**Calculated ionisation energy, electron affinity and band gap for single layers**

Calculated values only: ionisation energy, electron affinity and band gap of 6 single layers, obtained with SIESTA at the vdW-DF-C09 level. Geometries come from an earlier relaxation with rev-vdW-DF2.

```
crystal     ionisation energy (eV)  electron affinity (eV)  band gap (eV)
WMoTe2Se2                      5.0                    3.72          1.312
GeSnBi4Te8                     5.1                    4.33          0.749
WSe2                           5.5                    3.79          1.670
PtSnSe4                        5.5                    4.70          0.854
MoS2                           6.0                    4.23          1.749
Ag2ReCl6                       6.3                    5.69          0.606
```

Of all entries, Ag2ReCl6 has the largest electron affinity (5.69 eV) and WMoTe2Se2 the smallest (3.72 eV). A larger band gap tends to come with a smaller electron affinity in this set. Not every pair fits. MoS2 has 1.749 eV for the band gap and WMoTe2Se2 has 1.312 eV, but the electron affinity of MoS2 (4.23 eV) is larger than that of WMoTe2Se2 (3.72 eV). Mean electron affinity: 4.07 eV for the 3 crystals that contain selenium, 4.75 eV for all others.